The distance to the site's neighbours and maximum gap near the Fermi level of silicon-doped crystals

We report the calculated distance to the site's neighbours and maximum gap near the Fermi level of 9 silicon-doped crystals. All values come from LDA runs in GPAW.

```json
[
  {"crystal": "Al3BN4", "crystal structure": "P-43m", "defect": "Si-doped, cell of 32 atoms", "mean distance to neighbours (Å)": 1.7733, "max. gap near the Fermi level (eV)": 3.2},
  {"crystal": "Al3Ga4As7", "crystal structure": "Cm", "defect": "Si-doped, cell of 28 atoms", "mean distance to neighbours (Å)": 2.4130, "max. gap near the Fermi level (eV)": 0.9},
  {"crystal": "AlP", "crystal structure": "zinc blende", "defect": "Si-doped, cell of 32 atoms", "mean distance to neighbours (Å)": 2.4019, "max. gap near the Fermi level (eV)": 1.1},
  {"crystal": "GaAlAs2", "crystal structure": "P-4m2", "defect": "Si-doped, cell of 32 atoms", "mean distance to neighbours (Å)": 2.3924, "max. gap near the Fermi level (eV)": 0.9},
  {"crystal": "BN", "crystal structure": "–", "defect": "Si-doped, sheet, cell of 32 atoms", "mean distance to neighbours (Å)": 1.7052, "max. gap near the Fermi level (eV)": 1.8},
  {"crystal": "Ga4As3P", "crystal structure": "P-43m", "defect": "Si-doped, cell of 32 atoms", "mean distance to neighbours (Å)": 2.3780, "max. gap near the Fermi level (eV)": 0.7},
  {"crystal": "CaF2", "crystal structure": "fluorite", "defect": "Si-doped, cell of 24 atoms", "mean distance to neighbours (Å)": 2.3549, "max. gap near the Fermi level (eV)": 4.6},
  {"crystal": "AlBN2", "crystal structure": "–", "defect": "Si-doped, sheet, cell of 32 atoms", "mean distance to neighbours (Å)": 1.7365, "max. gap near the Fermi level (eV)": 2.3},
  {"crystal": "GaP", "crystal structure": "zinc blende", "defect": "Si-doped, cell of 32 atoms", "mean distance to neighbours (Å)": 2.3608, "max. gap near the Fermi level (eV)": 1.3}
]
```

The largest distance to the site's neighbours belongs to Si-doped Al3Ga4As7 (2.4130 Å), the smallest to Si-doped BN (1.7052 Å). In most cases, the maximum gap near the Fermi level is smaller where the distance to the site's neighbours is larger. Compared with Si-doped BN, Si-doped CaF2 has a larger distance to the site's neighbours, 2.3549 Å against 1.7052 Å, and nevertheless a larger maximum gap near the Fermi level, 4.6 eV against 1.8 eV. The mean distance to the site's neighbours is 1.7383 Å among the 3 crystals that contain boron and 2.3835 Å among the others.